Listed in the table are the mean nearest-neighbour distance and formation energy of 10 crystals that contain gadolinium, computed with PBEsol using the VASP 6.6.1 code.

| crystal | structure | mean nearest-neighbour distance (Å) | formation energy (eV/atom) |
|---|---|---|---|
| Gd2O3 | P6/mmm | 2.3156 | −3.3650 |
| Gd2AlGaO6 | C2/m | 1.9980 | −2.9361 |
| Gd2Se2O | Pnma | 2.4869 | −2.5295 |
| Gd2CF2 | P-3m1 | 2.4227 | −2.3995 |
| GdN | zinc blende | 2.2846 | −1.5062 |
| GdAs | P6_3/mmc | 2.8450 | −1.2615 |
| GdAgSeS | I4_1md | 2.6641 | −1.2447 |
| LaGdPd4 | F-43m | 2.8637 | −0.8025 |
| GdAl3Au | I4mm | 2.6140 | −0.6228 |
| Gd2In | P6_3/mmc | 3.1721 | −0.4279 |

At one end of the range is Gd2In, whose formation energy is highest in the table at −0.4279 eV/atom, and at the other end is Gd2O3, whose formation energy is lowest, at −3.3650 eV/atom. As a rule, though not without exceptions, the crystals whose mean nearest-neighbour distance is larger also have a higher formation energy.

Not every pair follows this pattern. Compare Gd2Se2O and GdN: Gd2Se2O has the larger mean nearest-neighbour distance, 2.4869 Å to 2.2846 Å, and still its formation energy, −2.5295 eV/atom, is lower than the −1.5062 eV/atom of GdN. The 3 crystals that contain oxygen have a mean formation energy of −2.9435 eV/atom, while the rest average −1.1807 eV/atom. A similar mean nearest-neighbour distance does not guarantee a similar formation energy. Gd2O3 has 2.3156 Å and GdN has 2.2846 Å, yet their formation energy values are −3.3650 eV/atom and −1.5062 eV/atom.